Here we have 8 crystals that contain indium. For each one, the formation energy, Poisson's ratio and mean nearest-neighbour distance were calculated with MACE-MPA-0 in MACE 0.3.16.

| crystal | structure | formation energy (eV/atom) | Poisson's ratio | mean nearest-neighbour distance (Å) |
|---|---|---|---|---|
| LiInSe | P4/mmm | -0.497 | 0.36 | 2.705 |
| InCoSn2 | P-6m2 | 0.038 | 0.34 | 2.676 |
| Mg2Ga3InO8 | R-3m | -2.199 | 0.30 | 2.023 |
| GaInAs2 | P-4m2 | -0.278 | 0.31 | 2.577 |
| InCuAgAu | Pmm2 | -0.001 | 0.39 | 2.838 |
| Hf2InCuO6 | R3 | -2.605 | 0.34 | 2.072 |
| In6As5P | Pm | -0.243 | 0.33 | 2.645 |
| GaIn3As4 | P3m1 | -0.260 | 0.31 | 2.611 |

In the table, InCuAgAu has the highest Poisson's ratio. That value is 0.39. At the other end sits Mg2Ga3InO8, with 0.30. Now compare the mean nearest-neighbour distance with the Poisson's ratio. Crystals whose mean nearest-neighbour distance is larger mostly have a higher Poisson's ratio too. This is a tendency, not a strict rule. Not every pair follows this. For GaIn3As4, the mean nearest-neighbour distance is 2.611 Å, above the 2.072 Å of Hf2InCuO6. But the Poisson's ratio of GaIn3As4 is 0.31, which is lower than the 0.34 of Hf2InCuO6. Now split the table. 3 crystals contain gallium. Their mean Poisson's ratio is 0.31. The others average 0.35.